**Computed band gap, ionisation energy and electron affinity for a set of films that contain titanium**

We report the band gap, ionisation energy and electron affinity of 8 films that contain titanium. Every value results from a calculation with r2SCAN in VASP 6.6.1. The crystal structures come from a prior relaxation with PBE.

\begin{tabular}{lrrrrr}
\hline
crystal & crystal structure & film & band gap (eV) & ionisation energy (eV) & electron affinity (eV) \\
\hline
RbNaTiF6(110) & F-43m & 12.0 Å & 4.83 & 8.8 & 3.984 \\
HfTiO4(010) & P2\_1/c & 9.5 Å & 3.32 & 7.9 & 4.626 \\
ZrTiO4(010) & P2\_12\_12 & 7.7 Å & 2.98 & 6.7 & 3.740 \\
TiO2(100) & – & 9 Å, O at the surface & 2.75 & 8.1 & 5.331 \\
TiSnO4(010) & Cmmm & 13.4 Å & 2.20 & 7.7 & 5.455 \\
Ba2TiO4(001) & I4/mmm & 20.2 Å & 2.17 & 3.3 & 1.146 \\
TiTl2As2S6(10-10) & P-3 & 17.2 Å & 1.30 & 5.7 & 4.365 \\
TiNiSi(110) & half-Heusler & 3.9 Å & 0.19 & 4.2 & 3.962 \\
\hline
\end{tabular}

The ionisation energy ranges from 3.3 eV for Ba2TiO4(001) to 8.8 eV for RbNaTiF6(110). A larger band gap mostly goes with a higher ionisation energy in this set. One exception is HfTiO4(010): its band gap is larger than that of TiO2(100) (3.32 eV against 2.75 eV), yet its ionisation energy is lower (7.9 eV against 8.1 eV). Although the band gap of TiSnO4(010) (2.20 eV) is close to that of Ba2TiO4(001) (2.17 eV), their ionisation energy differs clearly, at 7.7 eV and 3.3 eV.